## Calculated volume per atom and formation energy of crystals of space group R3m

Calculations with PBE+D3(BJ) in VASP 6.6.1 gave the volume per atom and formation energy of the 9 crystals of space group R3m shown below.

| crystal | volume per atom (Å³) | formation energy (eV/atom) |
|---|---|---|
| MnInBiTe4 | 29.157 | -0.208 |
| Hg2PBr | 29.814 | -0.113 |
| Hg2AsBr | 31.967 | -0.134 |
| Zn2AsBr | 25.038 | -0.351 |
| Mo2TeSe2S | 20.080 | -0.621 |
| MgSnSb2 | 34.119 | -0.030 |
| Hg2SbBr | 35.567 | -0.130 |
| NbTeSe | 23.230 | -0.637 |
| In2SeS | 27.690 | -0.525 |

The formation energy and the volume per atom broadly increase together across the table. Hg2PBr and Hg2AsBr depart from this. Hg2PBr has the higher formation energy (-0.113 eV/atom against -0.134 eV/atom), yet its volume per atom is smaller (29.814 Å³ against 31.967 Å³). The highest formation energy in the table belongs to MgSnSb2 (-0.030 eV/atom), the lowest to NbTeSe (-0.637 eV/atom).